**Crystals of the CdI2 type that contain oxygen: lattice parameter c, volume per atom and minimum optical phonon frequency**

I used the unnamed code with HSE06+D3(BJ) to calculate the lattice parameter c, volume per atom and minimum optical phonon frequency of 6 crystals of the CdI2 type that contain oxygen, and the table lists the results.

```
crystal,c (Å),volume per atom (Å³),min. optical phonon at Γ (cm⁻¹)
GeO2,4.5383,10.6,444.57
SiO2,4.4856,9.1,575.77
HfO2,4.5268,13.6,295.44
SnO2,4.4691,13.0,429.72
TaO2,4.6362,12.1,353.42
NiO2,4.4359,9.7,584.00
```

Where one crystal has a larger volume per atom than another, its minimum optical phonon frequency is in most cases lower. The tendency does not hold for SnO2 and TaO2. The volume per atom is 13.0 Å³ for SnO2 and 12.1 Å³ for TaO2, so it is larger for SnO2, whereas the minimum optical phonon frequency of SnO2 (429.72 cm⁻¹) is higher than that of TaO2 (353.42 cm⁻¹). The volume per atom ranges from 9.1 Å³ for SiO2 to 13.6 Å³ for HfO2.